# Worked example: shear modulus and maximum zone-centre phonon frequency without LO shift of crystals that contain tellurium

In this example, 14 crystals that contain tellurium are compared. Their shear modulus and maximum zone-centre phonon frequency without LO shift were calculated with PET-MAD-S 1.6, using UPET. No calculation is needed for the mean atomic mass, since it follows from the formula of each crystal.

| crystal | structure | shear modulus (GPa) | max. phonon at Γ, no LO shift (cm⁻¹) | mean atomic mass (u) |
|---|---|---|---|---|
| In2TeC | R3m | 26.7 | 531 | 92.3 |
| Zn6TeSe2S3 | P3m1 | 30.0 | 330 | 64.5 |
| Ge4TeSe2S5 | Cm | 23.8 | 330 | 61.4 |
| MgCd4Te3Se2 | I-4m2 | 13.8 | 276 | 101.5 |
| Cd4TeSe2S | Pm | 13.6 | 250 | 95.9 |
| IrTeSe | Pmn2_1 | 46.1 | 224 | 132.9 |
| Zn3Hg3Te4Se2 | P3m1 | 17.6 | 212 | 122.2 |
| Ge7Te6Se | R3 | 23.2 | 178 | 96.6 |
| Cd3PtTeSe3 | P4/mmm | 27.4 | 175 | 112.1 |
| ZnCd4Te5 | Imm2 | 14.3 | 173 | 115.3 |
| Cd3Te2Se | Imm2 | 13.0 | 172 | 111.9 |
| Ge3SnTe4 | C2/m | 29.9 | 152 | 105.9 |
| SnPb3Te2Se2 | R3m | 20.5 | 149 | 144.2 |
| Cd6Te5Se | Cmmm | 26.1 | 140 | 116.0 |

Of all crystals in the table, In2TeC has the highest maximum zone-centre phonon frequency without LO shift, 531 cm⁻¹, while Cd6Te5Se has the lowest maximum zone-centre phonon frequency without LO shift, 140 cm⁻¹. As a rule, crystals with a higher maximum zone-centre phonon frequency without LO shift are seen to have a lower mean atomic mass, although there are exceptions. The trend does not hold everywhere. Compared with Ge3SnTe4, IrTeSe has a higher maximum zone-centre phonon frequency without LO shift (224 cm⁻¹ against 152 cm⁻¹), but its mean atomic mass is higher (132.9 u against 105.9 u).